### Point defects in crystals that contain lutetium and their calculated outward shift of the neighbours, defect formation energy and maximum shift of a host atom

The following table holds 14 point defects in crystals that contain lutetium. For each of them the outward shift of the neighbours, defect formation energy and maximum shift of a host atom were calculated with SevenNet-0, and the program used was SevenNet.

```
crystal        crystal structure                                              defect  mean outward shift of neighbours (Å)  defect formation energy (eV)  max. shift of a host atom (Å)
Na3CaLuSe4                 P-43m                 Na-on-Lu antisite, cell of 36 atoms                                 0.406                           2.7                            0.4
Lu2AlGaB8                   Amm2    Ga-on-B antisite (site 2 of 5), cell of 24 atoms                                 0.229                           2.4                            0.3
LuYTa2O8                      C2   Lu-on-Ta antisite (site 1 of 2), cell of 24 atoms                                 0.221                           3.5                            0.3
LuScB2O6                     R-3                        Sc vacancy, cell of 39 atoms                                 0.172                          13.7                            0.2
Lu3GaO6                      R-3          Ga vacancy (site 2 of 2), cell of 39 atoms                                 0.156                           8.9                            0.2
Lu2YF9                     P-3m1                        Lu vacancy, cell of 35 atoms                                 0.091                          17.3                            1.6
LuSc2F9                     Cmmm           F vacancy (site 3 of 4), cell of 23 atoms                                 0.086                           5.7                            0.4
La3LuO6                       Cm           O vacancy (site 5 of 6), cell of 29 atoms                                 0.050                           6.3                            0.5
LaLuO3                     P-3m1          O vacancy (12-fold site), cell of 29 atoms                                -0.001                           6.2                            0.2
LuZnCuAs2                   P3m1                        Zn vacancy, cell of 29 atoms                                -0.052                           0.9                            0.2
LuF3                       P-3c1  F vacancy (next to 9 F and 3 Lu), cell of 23 atoms                                -0.092                           5.2                            0.6
LuScSi2O7                     C2           O vacancy (site 2 of 4), cell of 32 atoms                                -0.140                           6.6                            0.5
LuTaSi2O8                    I-4           O vacancy (site 1 of 2), cell of 23 atoms                                -0.194                           5.8                            0.2
Lu2TaNbSi4O16              P-4m2           O vacancy (site 2 of 4), cell of 23 atoms                                -0.250                           5.3                            0.3
```

In this table, the defect formation energy and the maximum shift of a host atom show no clear relation to each other. The defect formation energy ranges from 0.9 eV for the Zn vacancy in LuZnCuAs2 up to 17.3 eV for the Lu vacancy in Lu2YF9.

The energies below are for neutral defects, with atoms exchanged with the pure elements.